# Calculated density, mean nearest-neighbour distance and formation energy for crystals that contain tungsten

Listed here are 9 crystals that contain tungsten with their density, mean nearest-neighbour distance and formation energy, as calculated with PET-MAD-S 1.6 in UPET 0.3.1. Mean atomic masses are taken from the formula of each crystal. They are not calculated results.

| crystal | density (g/cm³) | mean atomic mass (u) | mean nearest-neighbour distance (Å) | formation energy (eV/atom) |
|---|---|---|---|---|
| Cs2WCl6 (Fm-3m) | 4.1 | 74 | 2.656 | -1.63 |
| WSnTe2S2 (Imm2) | 6.1 | 104 | 2.565 | -0.38 |
| W2MoSi6 (Fmmm) | 8.8 | 70 | 2.585 | -0.36 |
| TaNbW2As8 (Cm) | 9.7 | 103 | 2.581 | -0.33 |
| Ti2NbWSi4 (Pmm2) | 6.7 | 61 | 2.617 | -0.30 |
| W3Mo2N5 (P-6m2) | 13.4 | 81 | 2.163 | -0.30 |
| Ti5W3Si6Ge2 (Pmm2) | 7.7 | 69 | 2.599 | -0.27 |
| TiW2 (Fmmm) | 14.3 | 139 | 2.733 | -0.07 |
| WMo6 (C2/m) | 11.4 | 109 | 2.733 | 0.00 |

No crystal here exceeds the formation energy of WMo6, which is 0.00 eV/atom, and none falls below that of Cs2WCl6, which is -1.63 eV/atom. A higher density mostly goes with a higher formation energy in this table. Compare W2MoSi6 and Ti2NbWSi4. Although the density of W2MoSi6 (8.8 g/cm³) is higher than that of Ti2NbWSi4 (6.7 g/cm³), the formation energy of W2MoSi6 (-0.36 eV/atom) is lower than that of Ti2NbWSi4 (-0.30 eV/atom).